The following table holds calculated values. It gives the volume per atom, maximum atomic spin moment and density for 7 crystals of space group P6_3/mmc. The calculations used PBEsol in VASP 6.6.1. The mean atomic mass is not a result of the calculations. It follows from the formula of each crystal.

| crystal | mean atomic mass (u) | volume per atom (Å³) | max. spin moment of an atom (μB) | density (g/cm³) |
|---|---|---|---|---|
| Gd2In | 143.1 | 27.590 | 7.0 | 8.613 |
| EuTl2 | 186.9 | 28.523 | 6.6 | 10.881 |
| YMnO3 | 38.4 | 12.293 | 3.6 | 5.183 |
| BaMnO3 | 48.1 | 13.511 | 2.7 | 5.906 |
| Zr2CrN | 62.1 | 15.140 | 2.3 | 6.812 |
| TiCrN2 | 32.0 | 8.928 | 1.7 | 5.946 |
| Co2Sn | 78.9 | 13.233 | 0.9 | 9.895 |

EuTl2 has the largest volume per atom in the table, at 28.523 Å³. TiCrN2 has the smallest, at 8.928 Å³. In most cases, the crystal with the larger volume per atom also has the higher mean atomic mass. BaMnO3 and Co2Sn go against this tendency. The volume per atom of BaMnO3 is larger, at 13.511 Å³ against 13.233 Å³. Yet its mean atomic mass is lower, at 48.1 u against 78.9 u.